This table reports calculated mean nearest-neighbour distance and surface energy for 10 films that contain nickel. All values come from EAM calculations performed in LAMMPS 22 Jul 2025.

| crystal | crystal structure | film | mean nearest-neighbour distance (Å) | surface energy (J/m²) |
|---|---|---|---|---|
| ZrNi(001) | Cmcm | 4.1 Å | 2.7260 | 2.1 |
| NiCu5(010) | Cmmm | 10.6 Å | 2.5277 | 1.5 |
| Co2NiPd(110) | Pmmm | 6.2 Å | 2.5136 | 1.7 |
| NiCu2Pt(010) | C2/m | 3.9 Å | 2.4992 | 2.4 |
| FeNi(100) | C2/m | 8.2 Å | 2.4849 | 1.5 |
| CoNiCu(110) | I4mm | 7.0 Å | 2.4846 | 1.8 |
| FeCo2Ni(100) | I-4m2 | 7.0 Å | 2.4842 | 1.9 |
| Ni2Pt(110) | I4/mmm | 7.5 Å | 2.4825 | 2.4 |
| Ni2Pd(10-10) | CdI2 type | 4.6 Å | 2.4622 | 1.7 |
| Al3Ni(010) | Pnma | 11.1 Å | 2.4377 | 1.4 |

The data do not indicate a systematic dependence of the mean nearest-neighbour distance on the surface energy. Among the crystals in the table, ZrNi(001) has the largest mean nearest-neighbour distance, at 2.7260 Å, and Al3Ni(010) has the smallest mean nearest-neighbour distance, at 2.4377 Å.